The calculations cover 10 point defects in crystals that contain oxygen. They were run with SOGGA in VASP. The table collects the resulting maximum atomic spin moment and gap between filled and empty levels.

<table>
<tr><th>crystal</th><th>crystal structure</th><th>defect</th><th>max. spin moment of an atom (μB)</th><th>gap between filled and empty levels (eV)</th></tr>
<tr><td>HfO2</td><td>P4_2/nmc</td><td>12.5% W</td><td>1.5</td><td>0.864</td></tr>
<tr><td>HfSiO4</td><td>I4_1/amd</td><td>Ru-doped, cell of 48 atoms</td><td>2.8</td><td>0.568</td></tr>
<tr><td>Ba2SnO4</td><td>I4/mmm</td><td>V-doped, cell of 35 atoms</td><td>0.9</td><td>0.347</td></tr>
<tr><td>NiO</td><td>R-3m</td><td>Pb-doped, cell of 28 atoms</td><td>1.3</td><td>0.067</td></tr>
<tr><td>Bi2SeO2</td><td>I4/mmm</td><td>Li-doped, cell of 25 atoms</td><td>0.0</td><td>0.000</td></tr>
<tr><td>MgO2</td><td>Pa-3</td><td>B-doped, cell of 48 atoms</td><td>0.1</td><td>0.000</td></tr>
<tr><td>MgMoO4</td><td>P2/c</td><td>V-doped, cell of 24 atoms</td><td>0.2</td><td>0.000</td></tr>
<tr><td>SrTiO3</td><td>I4/mcm</td><td>Si-doped, cell of 40 atoms</td><td>0.4</td><td>0.000</td></tr>
<tr><td>Cu2GeO4</td><td>I4_1/amd</td><td>Si-doped, cell of 28 atoms</td><td>0.6</td><td>0.000</td></tr>
<tr><td>TiO2</td><td>P4_2/mnm</td><td>Cr-doped, cell of 24 atoms</td><td>1.9</td><td>0.000</td></tr>
</table>

- The range of the maximum atomic spin moment runs from 0.0 μB for Li-doped Bi2SeO2 to 2.8 μB for Ru-doped HfSiO4.
- A larger maximum atomic spin moment usually means a larger gap between filled and empty levels in this table. The link is a tendency, not an exact one.
- One exception is Cr-doped TiO2 against V-doped Ba2SnO4. Cr-doped TiO2 has the larger maximum atomic spin moment (1.9 μB against 0.9 μB). Yet its gap between filled and empty levels is smaller: 0.000 eV against 0.347 eV.